**Films with (001) faces: calculated mean nearest-neighbour distance and net spin moment per atom**

For 9 films with (001) faces, we calculated the mean nearest-neighbour distance and net spin moment per atom using PBE as implemented in SIESTA, and the results are collected here.

\begin{tabular}{lrrrr}
\hline
crystal & crystal structure & film & mean nearest-neighbour distance (Å) & net moment per atom (μB) \\
\hline
VO2(001) & P4\_2/mnm & 7.1 Å & 1.837 & 0.20 \\
Cr5S4O6(001) & – & 7 Å, S at the surface & 1.887 & 0.67 \\
CrF2(001) & P2\_1/c & 11.8 Å & 1.979 & 1.33 \\
Fe5Ni7Cu2(001) & – & 9 Å, Cu at the surface & 2.449 & 1.32 \\
CoNi2CuIr(001) & – & 12 Å, Ir at the surface & 2.454 & 0.52 \\
CoNi2CuPt(001) & – & 12 Å, Pt at the surface & 2.455 & 0.58 \\
Ni(001) & fcc & 10.5 Å & 2.456 & 0.69 \\
Fe5Ni7Ru2(001) & – & 9 Å, Ru at the surface & 2.459 & 1.48 \\
CoCu2(001) & I4/mmm & 22.0 Å & 2.494 & 0.55 \\
\hline
\end{tabular}

Fe5Ni7Ru2(001) shows the largest net spin moment per atom in the table, at 1.48 μB, while VO2(001) shows the smallest, at 0.20 μB. We find no clear connection between the net spin moment per atom and the mean nearest-neighbour distance in this set. CrF2(001) and Fe5Ni7Cu2(001) have nearly the same net spin moment per atom (1.33 μB and 1.32 μB) but clearly different mean nearest-neighbour distances (1.979 Å and 2.449 Å).